This table gives calculated values of the density, mean nearest-neighbour distance, minimum direct gap and formation energy for 12 crystals that contain scandium. The calculations used PBEsol and were carried out in Quantum ESPRESSO.

| crystal | structure | density (g/cm³) | mean nearest-neighbour distance (Å) | minimum direct gap (eV) | formation energy (eV/atom) |
|---|---|---|---|---|---|
| Sc2GaInN4 | P2/m | 6.2 | 2.209 | 1.83 | -1.0053 |
| Sc4GaInN6 | Cm | 5.6 | 2.192 | 1.33 | -1.3621 |
| Sc6AlInN8 | C2/m | 4.9 | 2.167 | 0.51 | -1.6647 |
| Sc2GaInN4 | P4mm | 6.1 | 2.155 | 0.46 | -1.0123 |
| ScAlIn2N4 | I-4m2 | 6.6 | 2.139 | 1.26 | -0.6629 |
| YScO3 | R32 | 4.7 | 2.139 | 4.46 | -3.5887 |
| Sr2ScNbO6 | Amm2 | 5.1 | 2.090 | 1.73 | -3.1772 |
| ScAl2N3 | Immm | 4.2 | 2.044 | 2.18 | -1.5212 |
| ScAgPt3O8 | R3m | 8.9 | 2.043 | 1.22 | -1.0555 |
| Sc2AlBiO6 | R3 | 5.9 | 2.002 | 2.56 | -2.7962 |
| NaScSi2O6 | C2/c | 3.2 | 1.740 | 5.30 | -2.9858 |
| ScAlSi2O7 | C2 | 3.5 | 1.696 | 4.73 | -3.0967 |

The table shows a tendency for the formation energy to increase along with the density, such that crystals with a higher density mostly have a higher formation energy. YScO3 and NaScSi2O6 do not follow the tendency. The density is 4.7 g/cm³ for YScO3 and 3.2 g/cm³ for NaScSi2O6, so higher for YScO3, while the formation energy of YScO3 (-3.5887 eV/atom) is lower than that of NaScSi2O6 (-2.9858 eV/atom).